The table lists the Poisson's ratio and band gap of 14 crystals of space group P4/mmm that contain bromine. All values were calculated with PBEsol in VASP 6.6.1.

| crystal | Poisson's ratio | band gap (eV) |
|---|---|---|
| LaSc2S4Br | 0.379 | 0.7 |
| NaAgBr2 | 0.348 | 0.8 |
| KAgBr2 | 0.341 | 0.9 |
| LuBi2BrO4 | 0.263 | 1.2 |
| K2PtBr4 | 0.263 | 1.4 |
| Sc2BiBrO4 | 0.395 | 2.2 |
| K2HBr | 0.255 | 3.1 |
| CsLiBr2 | 0.305 | 3.2 |
| KNaBr2 | 0.276 | 3.9 |
| RbKIBr | 0.285 | 4.0 |
| K2IBr | 0.281 | 4.0 |
| NaLiBr2 | 0.252 | 4.4 |
| Li6BrClO2 | 0.204 | 4.5 |
| Li2BrCl | 0.229 | 5.6 |

The table shows a tendency. A higher Poisson's ratio usually comes with a smaller band gap. CsLiBr2 and LuBi2BrO4 go against this tendency. CsLiBr2 has the higher Poisson's ratio, 0.305 against 0.263. Yet its band gap is larger, 3.2 eV against 1.2 eV.

RbKIBr and K2PtBr4 likewise contradict the tendency. Of the two, RbKIBr has the higher Poisson's ratio (0.285 versus 0.263). The band gap of RbKIBr (4.0 eV) is still larger than that of K2PtBr4 (1.4 eV). Sc2BiBrO4 has the highest Poisson's ratio of the table, 0.395. Li6BrClO2 has the lowest, 0.204. Band gaps calculated with PBEsol are usually smaller than measured ones.